### Table of density and mean nearest-neighbour distance, crystals that contain carbon

Calculations with PET-OMat-S in UPET 0.3.1 were carried out for 16 crystals that contain carbon. The table gives the resulting density and mean nearest-neighbour distance. The mean atomic mass is derived from the formula alone and does not come from the calculations.

```
crystal,structure,density (g/cm³),mean nearest-neighbour distance (Å),mean atomic mass (u)
TiW3CN3,P3m1,13.16,2.1518,82
Hf4C2N,I-4m2,12.80,2.2595,107
WMoC,I-4m2,12.77,2.0678,97
Ta3SiC2,P6_3/mmc,12.74,2.2838,99
V2WC3,P-62c,9.22,2.1360,54
YHfC4,Pmmm,8.34,1.8996,53
Nb2C,P-31m,7.67,2.2026,66
GeSn3C4,Pm,6.23,1.8654,60
Zr3AlC2,P6_3/mmc,5.61,2.4172,54
Si3Sn3C2,P3m1,5.25,2.1933,58
Si2Ge3Sn2C,Fmm2,4.99,2.2193,65
Si4GeC3,Pmm2,3.65,1.9696,28
CuSeCN,R3m,3.47,1.5191,42
SiC3,R3m,3.25,1.6494,16
Na4ZrCO6,C2,2.74,1.8308,24
CdC6,P6/mmm,2.33,1.8231,26
```

Of the crystals in the table, Zr3AlC2 has the largest mean nearest-neighbour distance (2.4172 Å) and CuSeCN the smallest (1.5191 Å). There is a general tendency for the mean nearest-neighbour distance to be larger in crystals whose mean atomic mass is higher. WMoC and Zr3AlC2 run against this tendency. WMoC has the higher mean atomic mass of the two (97 u against 54 u), yet its mean nearest-neighbour distance is smaller (2.0678 Å against 2.4172 Å).